Here we look at 7 nitrogen-doped crystals. For each one, the table gives the substitution energy, change in volume per atom, distance to the site's neighbours and gap between filled and empty levels, calculated with PBE using VASP 6.6.1.

| crystal | crystal structure | defect | substitution energy (eV) | change in volume (%) | mean distance to neighbours (Å) | gap between filled and empty levels (eV) |
|---|---|---|---|---|---|---|
| SiC4 | R3m | N-doped, cell of 40 atoms | -0.733 | -0.8 | 1.8148 | 0.000 |
| AlGaO3 | Cm | N-doped, cell of 30 atoms | 4.454 | 0.8 | 1.8830 | 1.458 |
| SiC | P6_3mc | N-doped, −1% biaxial strain in the (0001) plane, cell of 32 atoms | 0.090 | -0.2 | 1.9206 | 0.000 |
| GaInO3 | P6_3/mmc | N-doped, cell of 30 atoms | 4.143 | 0.6 | 1.9567 | 1.149 |
| HfSi2SnO8 | Cmm2 | N-doped, cell of 24 atoms | 4.496 | 0.4 | 1.9747 | 1.065 |
| Si3Ge | R-3m | N-doped, cell of 32 atoms | 1.568 | -3.9 | 2.0590 | 0.000 |
| La2O3 | P-3m1 | N-doped, +1% biaxial strain in the (0001) plane, cell of 30 atoms | 5.258 | 0.4 | 2.7818 | 0.354 |

There is a tendency here: a larger gap between filled and empty levels usually goes along with a larger change in volume per atom.